The following table collects calculated values of the minimum direct gap and electron affinity for 10 films that contain indium. Each value was obtained with HSE06, as implemented in VASP 6.6.1. The crystal structures had been relaxed with PBEsol before these calculations.

```
crystal          crystal structure    film  minimum direct gap (eV)  electron affinity (eV)
In2AsP(11-20)                  R3m   6.3 Å                      1.4                    4.37
Ga4InAs5(100)                  I-4   9.1 Å                      1.5                    3.93
InAlSb2(11-20)                 R3m   9.0 Å                      1.7                    3.78
AlIn2SbAs2(010)               Imm2   8.6 Å                      1.4                    3.74
Ga2InSb3(100)                 Imm2   8.8 Å                      1.3                    3.66
AlInSbP(11-20)                P3m1   8.5 Å                      2.1                    3.52
AlIn2Sb2P(010)                  Cm   4.4 Å                      2.2                    3.41
InSb(10-10)               wurtzite   4.0 Å                      2.0                    3.40
InI(001)                      Cmcm   7.0 Å                      2.3                    3.23
InBr(010)                     Cmcm  18.1 Å                      1.9                    3.05
```

The electron affinity and the minimum direct gap tend to move in opposite directions. Ga4InAs5(100) and Ga2InSb3(100) run against this tendency. Ga4InAs5(100) has the larger electron affinity (3.93 eV against 3.66 eV), yet its minimum direct gap is larger (1.5 eV against 1.3 eV). A mean electron affinity of 4.01 eV is found for the 3 crystals that contain arsenic. The rest of the table gives a mean of 3.44 eV.